For 16 crystals that contain aluminium I calculated the minimum direct gaps with HSE06@PBE, using GPAW. The results are in the table below. I used structures that had already been relaxed with r2SCAN. The mean atomic mass column comes from the chemical formula alone. Whether these crystals can all be made is outside what the calculations show, and a few of them exist only on paper.

\begin{tabular}{lrr}
\hline
crystal & minimum direct gap (eV) & mean atomic mass (u) \\
\hline
AlGaInSb3 (Cm) & 0.85 & 96 \\
AlGa2In2As5 (Cm) & 0.89 & 77 \\
Al3InSbP3 (Pmm2) & 1.57 & 51 \\
AlGa3As3P (Amm2) & 1.72 & 61 \\
GaAlAs2 (Pmc2\_1) & 1.75 & 62 \\
AlGa4InP6 (P3m1) & 1.80 & 51 \\
Li3AlGa2Se3S3 (Cm) & 1.90 & 43 \\
Al4As3P (Amm2) & 2.07 & 45 \\
Al3InAs4 (P-43m) & 2.07 & 62 \\
AlGa5N6 (P31m) & 3.57 & 38 \\
AlGaB4N6 (Pm) & 4.27 & 19 \\
Al5GaN6 (P4/mmm) & 4.61 & 24 \\
La2YAl3O9 (P4/mmm) & 5.34 & 39 \\
AlBN2 (R3m) & 5.45 & 16 \\
Al5BN6 (P3m1) & 5.55 & 19 \\
LuYAl2O6 (R3) & 6.24 & 41 \\
\hline
\end{tabular}

Crystals with a larger minimum direct gap mostly have a lower mean atomic mass, though not in every case. One case against the trend: for LuYAl2O6 the minimum direct gap is 6.24 eV and the mean atomic mass is 41 u, for AlGaB4N6 the minimum direct gap is 4.27 eV and the mean atomic mass is 19 u. The larger minimum direct gap here comes with the higher mean atomic mass. Of the entries, 3 contain boron. Their mean minimum direct gap is 5.09 eV, while the other crystals come to 2.64 eV.